## Point defects in crystals that contain platinum: distance to the site's neighbours and change in volume per atom

We calculated the distance to the site's neighbours and change in volume per atom of 11 point defects in crystals that contain platinum with EAM, using LAMMPS, and the results are listed below.

```
crystal      crystal structure                      defect  mean distance to neighbours (Å)  change in volume (%)
FeCo6Pt7                P4/mmm                    14.3% Pb                           2.9967                 6.451
CuPt                      R-3m                    12.5% Ag                           2.6793                 2.946
Al4CuPt                 P4/mmm  Ag-doped, cell of 24 atoms                           2.6417                 2.137
NiCu9Pt2                P4/mmm                    5.56% Au                           2.5755                 1.944
FeNiPt2                 P4/mmm  Au-doped, cell of 32 atoms                           2.6895                 1.768
Ni7Pt                    Fm-3m                    3.57% Au                           2.5635                 1.639
Fe2Ni3Pt3                 Pmm2                    8.33% Pd                           2.6183                 0.301
AuPt3                     Cmmm                    8.33% Ag                           2.8199                 0.110
Fe2CoPt                  P-6m2                    11.1% Al                           2.6106                 0.091
Fe5CoNi2Pt2               Pmm2                      10% Cu                           2.5766                 0.010
AgPt                   WC type                    8.33% Ni                           2.7699                -0.781
```

In this table there is no clear relation between distance to the site's neighbours and change in volume per atom. The distance to the site's neighbours ranges from 2.5635 Å for Ni7Pt with 3.57% Au up to 2.9967 Å for FeCo6Pt7 with 14.3% Pb.